## Table of density and volume per atom: crystals that contain carbon

For 9 crystals that contain carbon, density and volume per atom were calculated with PBE+D3(BJ), using VASP. The table gives the results. Mean atomic mass is a property of the formula, not a result of these runs.

| crystal | mean atomic mass (u) | density (g/cm³) | volume per atom (Å³) |
|---|---|---|---|
| CO2 (P4_12_12) | 15 | 3.2 | 7.7 |
| Al2CO (R3m) | 20 | 3.0 | 11.4 |
| GeC (zinc blende) | 42 | 5.9 | 12.0 |
| Zr2CS2 (I4/mmm) | 52 | 4.3 | 19.8 |
| Ca4CI4 (I4/mmm) | 76 | 4.4 | 28.4 |
| GePbC2 (P6_3mc) | 76 | 8.2 | 15.4 |
| Hf2CO2 (I4/mmm) | 80 | 8.7 | 15.3 |
| TaSbC2 (P6_3mc) | 82 | 7.7 | 17.7 |
| Tl4TeSeC2 (R3m) | 131 | 8.4 | 25.9 |

The volume per atom ranges from 7.7 Å³ for CO2 to 28.4 Å³ for Ca4CI4. Volume per atom and mean atomic mass tend to rise together. A larger volume per atom usually comes with a higher mean atomic mass. The tendency does not always hold. For Zr2CS2, the volume per atom is larger than for Hf2CO2 (19.8 Å³ against 15.3 Å³), and still its mean atomic mass is lower (52 u against 80 u). Averaged over the 3 crystals that contain oxygen, the volume per atom comes to 11.5 Å³. Over the others it comes to 19.9 Å³.